# Values of defect formation energy and density of states near the Fermi level for point defects in crystals that contain tellurium

The table lists defect formation energy and density of states near the Fermi level for 18 point defects in crystals that contain tellurium. All values were calculated with PBE in VASP.

```
crystal        crystal structure                                                       defect  defect formation energy (eV)  DOS within 0.4 eV of the Fermi level (states/eV per atom)
Pt2SnTe6                   P-3m1            Pt-on-Te antisite (site 2 of 3), cell of 36 atoms                          0.47                                                      0.410
GaIn2Te3                   P-3m1                             N interstitial, cell of 25 atoms                          1.92                                                      0.423
CuBiTeO                   P4/nmm                          Te-on-Bi antisite, cell of 32 atoms                          2.08                                                      0.192
NiTe2                  CdI2 type                          Ni-on-Te antisite, cell of 27 atoms                          1.18                                                      0.628
InBiSb2Te6                  Imm2                   Te vacancy (site 5 of 6), cell of 29 atoms                          1.21                                                      0.465
GeSb2Te4                    R-3m  Ge-on-Te antisite (next to 3 Sb and 3 Te), cell of 28 atoms                         −0.02                                                      0.432
GeSb2Te3Se                   R3m                            Sb interstitial, cell of 29 atoms                          1.33                                                      0.440
CdPbTe2                     R-3m                          Pb-on-Te antisite, cell of 28 atoms                          1.58                                                      0.239
Ti4TeS3                    P-6m2                    S vacancy (site 1 of 2), cell of 31 atoms                          4.15                                                      0.786
Hf6Ta2TeSe14S                  –            Hf vacancy (site 4 of 4), sheet, cell of 23 atoms                          5.04                                                      0.289
GaInTe2                     P2/m                             O interstitial, cell of 25 atoms                         −1.09                                                      0.407
In2Te3                      Immm                   Te vacancy (site 1 of 4), cell of 29 atoms                          0.36                                                      0.483
Re3MoTe4S4                   R3m          S vacancy (next to 1 Mo and 2 Re), cell of 23 atoms                          3.64                                                      0.368
PtTeSe                         –     Se-on-Pt antisite (site 3 of 3), sheet, cell of 36 atoms                          1.58                                                      0.251
IrTeSe                        R3                   Te vacancy (site 1 of 2), cell of 23 atoms                          1.63                                                      0.570
AgInTe2                      R3m         Te vacancy (next to 1 Ag and 3 In), cell of 27 atoms                          2.10                                                      0.397
AlInTe2                     R-3m                          In-on-Al antisite, cell of 28 atoms                          0.19                                                      0.263
PtTe                        R-3m                          Te-on-Pt antisite, cell of 28 atoms                          0.47                                                      0.501
```

Across this table, knowing the defect formation energy of a crystal says little about its density of states near the Fermi level. The defect formation energy ranges from −1.09 eV for the O interstitial in GaInTe2 to 5.04 eV for the Hf vacancy in Hf6Ta2TeSe14S. Split the table by whether the crystals contain sulfur. The 3 that do have a mean defect formation energy of 4.28 eV. The others have a mean of 1.00 eV. Each defect is neutral. Atoms added or removed are taken from or given to the pure elements.